The table summarizes the mean nearest-neighbour distance, shear modulus and longitudinal speed of sound computed for 13 crystals that contain antimony, using the PET-MAD-S 1.6 method as implemented in UPET.

| crystal | mean nearest-neighbour distance (Å) | shear modulus (GPa) | longitudinal speed of sound (km/s) |
|---|---|---|---|
| Ga5SbAsP3 (R3m) | 2.40 | 42.22 | 5.116 |
| Al2GaSb2N (Cm) | 2.18 | 36.92 | 4.886 |
| Al5GaSb5As (Pmm2) | 2.61 | 29.13 | 4.593 |
| Al2Ga2Sb3As (R3m) | 2.58 | 31.60 | 4.503 |
| Ga5Sb4As (I-4m2) | 2.61 | 32.26 | 4.163 |
| Ag2SbPS6 (Cm) | 2.23 | 7.79 | 2.588 |
| Al3Sb2As (I-4m2) | 2.59 | 31.93 | 4.913 |
| CdSb2 (Pna2_1) | 2.81 | 15.67 | 3.281 |
| TaSbO5 (Cmcm) | 1.89 | 83.43 | 6.897 |
| In3Ag3PbSb (Pm) | 2.83 | 12.73 | 2.910 |
| InSbS2O2 (Cmmm) | 2.19 | 40.49 | 5.188 |
| Sb2Te2Se (P2_1/m) | 2.89 | 13.14 | 2.492 |
| GaIn2Sb2N (P3m1) | 2.42 | 21.78 | 3.801 |

In most cases, the shear modulus is higher where the longitudinal speed of sound is higher. This tendency is not followed by Al5GaSb5As and Ga5Sb4As. Although the longitudinal speed of sound of Al5GaSb5As is higher (4.593 km/s against 4.163 km/s), its shear modulus of 29.13 GPa is lower than the 32.26 GPa of Ga5Sb4As.